## Density and Young's modulus of crystals of space group R-3m that contain sulfur

The density and Young's modulus of 11 crystals of space group R-3m that contain sulfur were calculated with PBEsol, using GPAW, and are collected in the table.

| crystal | density (g/cm³) | Young's modulus (GPa) |
|---|---|---|
| BaPbS2 | 5.892 | 69 |
| RbYS2 | 3.753 | 72 |
| Ge2SeS | 5.274 | 125 |
| NaYS2 | 3.312 | 79 |
| ScAgS2 | 4.853 | 35 |
| Pb2SeS | 8.104 | 80 |
| Li4SeS | 2.319 | 70 |
| LiYS2 | 3.385 | 83 |
| KYS2 | 3.200 | 75 |
| PbSnS2 | 6.594 | 85 |
| LiGaS2 | 3.592 | 108 |

The Young's modulus of Ge2SeS, 125 GPa, is the highest Young's modulus in the set. At the other end lies ScAgS2, with 35 GPa. The Young's modulus shows no systematic dependence on the density among these crystals.